For 16 crystals of space group P6_3/mmc, formation energy and volume per atom were computed with VASP 6.6.1 at the rSCAN level and are collected below. Mean atomic masses follow directly from the chemical formulae and were not computed.

| crystal | mean atomic mass (u) | formation energy (eV/atom) | volume per atom (Å³) |
|---|---|---|---|
| WMoN2 | 76.95 | -0.42 | 10.0 |
| TaMoN2 | 76.23 | -0.82 | 10.4 |
| NbMoN2 | 54.22 | -0.85 | 10.5 |
| MgO | 20.15 | -3.00 | 10.9 |
| Cr2GeC | 47.16 | 0.04 | 11.0 |
| V2GeC | 46.63 | -0.57 | 11.7 |
| W2GeC | 113.08 | 0.16 | 13.2 |
| ScN | 29.48 | -2.10 | 13.4 |
| Ru3W | 121.76 | -0.05 | 14.0 |
| Rh3W | 123.14 | -0.27 | 14.0 |
| Nb2GeC | 67.61 | -0.60 | 14.5 |
| Li3As | 23.94 | -0.83 | 16.0 |
| Ag3As | 99.63 | 0.11 | 18.9 |
| CaIn2 | 89.91 | -0.57 | 27.1 |
| CaPb2 | 151.49 | -0.37 | 32.4 |
| RbCdBr3 | 87.52 | -1.52 | 34.0 |

With 0.16 eV/atom, the formation energy of W2GeC is the highest in the set. At the other end, MgO has -3.00 eV/atom. A higher formation energy mostly goes with a higher mean atomic mass, though not in every case. For Cr2GeC and CaIn2, the trend is reversed: 0.04 eV/atom against -0.57 eV/atom in formation energy, but 47.16 u against 89.91 u in mean atomic mass, so the mean atomic mass of Cr2GeC is lower. Crystals that contain tungsten (4 in total) have a mean formation energy of -0.14 eV/atom, against -0.92 eV/atom for the others.